Band gaps of crystals of two elements: calculated values

The table lists the band gaps of 13 crystals of two elements, as calculated at the LDA level with CP2K. The calculations were based on structures relaxed in advance with r2SCAN+rVV10. The column for the mean atomic mass is given by the formula and does not depend on the calculations.

| crystal | structure | mean atomic mass (u) | band gap (eV) |
|---|---|---|---|
| GeO | Cmce | 44.3 | 1.69 |
| CrCl3 | R-3 | 39.6 | 1.41 |
| MoSe2 | P-6m2 | 84.6 | 0.94 |
| MoS2 | P6_3/mmc | 53.4 | 0.90 |
| MoSe2 | P6_3/mmc | 84.6 | 0.85 |
| MoTe2 | P6_3/mmc | 117.0 | 0.73 |
| FeCl3 | R-3 | 40.5 | 0.33 |
| Si2C3 | R3m | 18.4 | 0.00 |
| MnCl3 | R-3 | 40.3 | 0.00 |
| MoSe2 | CdI2 type | 84.6 | 0.00 |
| CuO | Cmce | 39.8 | 0.00 |
| MoSe2 | Pa-3 | 84.6 | 0.00 |
| Ge2C3 | R3m | 36.3 | 0.00 |

No clear relation between the mean atomic mass and the band gap is apparent in this table. Although CrCl3 and CuO have almost equal mean atomic masses (39.6 u and 39.8 u), a clear difference in the band gap is found, with 1.41 eV against 0.00 eV.